# Point defects in crystals that contain titanium: distance to the site's neighbours and maximum gap near the Fermi level

Here are 9 point defects in crystals that contain titanium, each with its distance to the site's neighbours and maximum gap near the Fermi level. The numbers come from calculations with PBEsol, run in the unnamed code.

```
crystal,crystal structure,defect,mean distance to neighbours (Å),max. gap near the Fermi level (eV)
TiNiO3,R-3,"Nb-doped, cell of 40 atoms",2.00,0.75
ZrTiO4,Pmc2_1,"P-doped, cell of 24 atoms",2.67,0.81
Zr3TiO8,P-43m,"Nb-doped, cell of 48 atoms",1.91,3.41
Ti2SiGeO8,Immm,"Nb-doped, cell of 36 atoms",1.97,1.15
BaTiO3,Pmm2,"25% Nb, −1% biaxial strain in the (100) plane",1.99,1.97
TiO2,I4_1/amd,"Pd-doped, cell of 30 atoms",1.97,1.65
Ti2Pt2SiGe,P-4m2,"Ir-doped, cell of 24 atoms",2.52,0.82
PbTiO3,P4mm,"Mg-doped, cell of 40 atoms",2.03,1.87
BaSrTi2O6,Pmm2,"Fe-doped, cell of 40 atoms",1.90,0.68
```

Knowing the distance to the site's neighbours of a crystal here says little about its maximum gap near the Fermi level.